Calculations with PET-MAD-S 1.6 in UPET supplied the mean nearest-neighbour distance, minimum optical phonon frequency, maximum zone-centre phonon frequency without LO shift and formation energy of the 12 crystals of space group Cm that contain nitrogen shown in the table.

\begin{tabular}{lrrrr}
\hline
crystal & mean nearest-neighbour distance (Å) & min. optical phonon at Γ (cm⁻¹) & max. phonon at Γ, no LO shift (cm⁻¹) & formation energy (eV/atom) \\
\hline
TaVCN & 2.129 & 214 & 654.4 & -0.890 \\
ZnGe2SnN4 & 1.898 & -57 & 839.3 & 0.055 \\
ZrHfTi2N4 & 2.156 & 141 & 595.7 & -1.940 \\
Sc3AlGa3N7 & 2.082 & 82 & 724.2 & -1.196 \\
TiRuCN & 2.020 & 77 & 769.0 & -0.514 \\
Ga4In2Sb3N3 & 2.172 & -48 & 719.9 & 0.020 \\
In3BN4 & 1.853 & -468 & 911.6 & -0.011 \\
GaInAsN & 2.152 & 50 & 573.9 & -0.128 \\
Zr4HfNbN6 & 2.252 & 101 & 515.7 & -1.831 \\
Ba2Ti2N3F3 & 2.111 & 92 & 856.0 & -2.437 \\
TiTaCN & 2.148 & 101 & 657.6 & -1.274 \\
Ta5NbN6 & 2.076 & 148 & 701.0 & -1.299 \\
\hline
\end{tabular}

On the whole, the minimum optical phonon frequency falls as the formation energy rises, though the trend admits exceptions. Take TaVCN and Ba2Ti2N3F3. The formation energy of TaVCN is higher, -0.890 eV/atom against -2.437 eV/atom, but its minimum optical phonon frequency, 214 cm⁻¹, is higher than that of Ba2Ti2N3F3, 92 cm⁻¹. The mean minimum optical phonon frequency is -155 cm⁻¹ for the 3 crystals that contain indium and 100 cm⁻¹ for all other crystals in the table. Of all entries, the highest minimum optical phonon frequency belongs to TaVCN (214 cm⁻¹) and the lowest minimum optical phonon frequency to In3BN4 (-468 cm⁻¹). Following common practice, the table gives imaginary phonon frequencies as negative numbers. A structure with such a frequency is not stable in the form shown. Whether all of these crystals can be prepared is not shown by such calculations, and several exist only in theory.